# Computed mean nearest-neighbour distance and surface energy of films that contain indium

We compute the mean nearest-neighbour distance and surface energy of 6 films that contain indium with PET-OMAD-S, using UPET 0.3.1, and collect the results in the table.

| crystal | crystal structure | film | mean nearest-neighbour distance (Å) | surface energy (J/m²) |
|---|---|---|---|---|
| Sc2InN3(001) | Immm | 19.4 Å | 2.182 | 2.7 |
| In2Au(110) | antifluorite | 4.6 Å | 2.842 | 0.7 |
| GaInAs2(11-20) | R3m | 12.5 Å | 2.492 | 0.5 |
| In2SbAs(11-20) | R3m | 8.9 Å | 2.678 | 0.4 |
| AlIn2Sb2N(100) | I-4m2 | 4.1 Å | 2.356 | 0.4 |
| In4As3N(11-20) | R3m | 10.2 Å | 2.437 | 0.3 |

Sorting by the mean nearest-neighbour distance leaves the surface energy without any clear pattern. The table places In2Au(110) at the top in mean nearest-neighbour distance, with 2.842 Å, and Sc2InN3(001) at the bottom, with 2.182 Å.